Computed minimum direct gaps of crystals that contain aluminium

Here are 15 crystals that contain aluminium with their minimum direct gaps, calculated with LDA using GPAW. These calculations start from structures that had already been relaxed with r2SCAN. Only the mean atomic mass is not a result of the calculations, since it follows from the formula.

```
crystal             mean atomic mass (u)  minimum direct gap (eV)
AlIn2AsP2 (Cm)                      65.6                    0.701
Al3Sb2As (I-4m2)                    66.6                    0.854
Al7InN8 (P-3m1)                     26.0                    3.829
GaAlN2 (Cm)                         31.2                    3.127
Al2GaB3N6 (P31m)                    20.0                    4.082
Al2InAs3 (I-4m2)                    65.6                    0.842
Al2TeS2 (I4_1md)                    49.1                    2.748
AlGaIn2P4 (Cm)                      56.3                    1.044
ScAl2N3 (Immm)                      23.5                    2.091
MgHfAl2O6 (P4/mmm)                  35.3                    2.915
Al2Ga3InN6 (Cm)                     38.5                    1.727
ScAl3N4 (Cm)                        22.7                    3.824
AlBiO3 (I4/mcm)                     56.8                    1.638
AlN (P4_2/mnm)                      20.5                    3.937
LaScAl2O6 (P4/mmm)                  33.4                    2.458
```

In terms of minimum direct gap, the range runs from 0.701 eV for AlIn2AsP2 up to 4.082 eV for Al2GaB3N6. Crystals with a larger minimum direct gap mostly have a lower mean atomic mass, though not in every case. Against this, MgHfAl2O6 has a larger minimum direct gap than ScAl2N3 (2.915 eV against 2.091 eV), while its mean atomic mass is higher: 35.3 u against 23.5 u. On average, the minimum direct gap is 0.799 eV for the 3 crystals that contain arsenic and 2.785 eV for the others.